## Films with (110) faces: mean nearest-neighbour distance and work function

The table below has 14 films with (110) faces in it. The columns are mean nearest-neighbour distance and work function. None of it is measured. It all comes from PBE runs in GPAW.

| crystal | crystal structure | film | mean nearest-neighbour distance (Å) | work function (eV) |
|---|---|---|---|---|
| CrAu4(110) | I4/m | 9.2 Å | 2.82 | 5.0 |
| Si(110) | I4_1/amd | 10.2 Å | 2.46 | 4.9 |
| ZnCu(110) | CsCl type | 8.4 Å | 2.58 | 4.6 |
| W(110) | bcc | 4.5 Å | 2.61 | 4.6 |
| Nb(110) | bcc | 14.0 Å | 2.80 | 4.5 |
| Ga2Au(110) | antifluorite | 6.6 Å | 2.68 | 4.3 |
| Ti2ZnSi(110) | Pmmm | 6.8 Å | 2.70 | 4.3 |
| ScHfRu2(110) | – | 9 Å, Hf at the surface | 2.72 | 4.3 |
| LuAuSn(110) | – | 7 Å, Au at the surface | 2.87 | 4.2 |
| Nb3Ni2(110) | – | 12 Å, Ni at the surface | 2.56 | 4.1 |
| NbP(110) | I4_1md | 5.9 Å | 2.47 | 3.8 |
| LiAg(110) | – | 13 Å, Li at the surface | 2.73 | 3.5 |
| TiN(110) | rock salt | 6.0 Å | 2.01 | 3.3 |
| NaTl(110) | CsCl type | 8.1 Å | 3.28 | 3.2 |

For the mean nearest-neighbour distance, the two ends are NaTl(110) at 3.28 Å and TiN(110) at 2.01 Å. The work function doesn't tell you much about the mean nearest-neighbour distance here. They aren't related in any clear way.